**Calculated elastic constant C44, minimum optical phonon frequency and elastic constant C12, crystals of space group P3m1**

The following table holds elastic constant C44, minimum optical phonon frequency and elastic constant C12 of 17 crystals of space group P3m1, as computed with PBEsol in SIESTA.

| crystal | C44 (GPa) | min. optical phonon at Γ (cm⁻¹) | C12 (GPa) |
|---|---|---|---|
| MgHg2Te3 | 9.6 | 20.84 | 37.88 |
| Cd2TeS | 10.5 | 26.00 | 42.44 |
| ZnCoSeO | 11.2 | 39.61 | 73.12 |
| ZnCdSeS | 14.6 | 37.93 | 48.68 |
| InCuSeS | 14.9 | 35.75 | 53.84 |
| Zn2TeSe | 18.8 | 37.72 | 50.14 |
| SiGeSn2 | 22.1 | 36.41 | 39.72 |
| Si2Ge3Sn3 | 30.0 | 35.84 | 37.93 |
| AlGa2SbAs2 | 32.1 | 46.01 | 39.99 |
| YGaN2 | 32.3 | 120.21 | 91.16 |
| Si5Pb | 36.1 | 51.04 | 50.51 |
| AlCuAg | 37.2 | 82.45 | 103.78 |
| HfSiC2 | 45.5 | 160.36 | 102.08 |
| MgSnPbS3 | 48.2 | 60.24 | 39.93 |
| MgGeN2 | 51.6 | 150.10 | 91.91 |
| LaScO3 | 72.8 | 139.32 | 155.22 |
| LuYO3 | 89.3 | 120.64 | 151.15 |

The elastic constant C12 spans from 37.88 GPa for MgHg2Te3 to 155.22 GPa for LaScO3. The table shows the minimum optical phonon frequency mostly following the elastic constant C12: higher elastic constant C12, higher minimum optical phonon frequency. Compare InCuSeS with MgSnPbS3: the elastic constant C12 of InCuSeS is higher (53.84 GPa against 39.93 GPa), and still its minimum optical phonon frequency is lower, at 35.75 cm⁻¹ against 60.24 cm⁻¹.